Values of effective electron mass and band gap for 19 crystals of three elements are given below. They were computed with CP2K 2026.2 using PBE. Before the property calculations, each structure was relaxed with PBE+D3(BJ). The mean atomic mass listed for each crystal follows directly from its formula.

```
crystal	electron mass (mₑ)	mean atomic mass (u)	band gap (eV)
TiSn2S6 (P-3m1)	0.97	53	0.393
TaAsF8 (Cmmm)	3.00	41	2.766
PtSnS4 (C2/m)	0.40	74	0.583
Sn3Se2S4 (P-3m1)	0.35	71	0.763
LuAlO3 (P3m1)	0.36	50	2.716
WMoTe4 (P-6m2)	0.42	132	0.613
NiIBr (R3m)	1.88	88	0.468
MoTeSe (R3m)	0.49	101	0.563
ScVCl8 (P2)	2.70	38	0.505
ZrTe2O8 (P-3m1)	0.59	43	2.747
Zr4Se3S5 (Pm)	0.57	64	0.396
YAlO3 (P3m1)	0.38	33	2.843
ZnSnO3 (C2/m)	0.23	46	1.520
TaBiF8 (Cmmm)	1.08	54	3.148
ScAlO3 (P3m1)	0.45	24	3.582
ScTaCl8 (P2)	2.74	51	1.982
ZnSiO3 (C2/m)	0.37	28	2.595
MoTeSe (P6_3mc)	0.50	101	0.541
Ta2Br5Cl3 (Cm)	1.73	87	0.954
```

Across the listed crystals, effective electron mass and band gap vary without a clear connection. The largest value of effective electron mass belongs to TaAsF8 (3.00 mₑ), the smallest to ZnSnO3 (0.23 mₑ).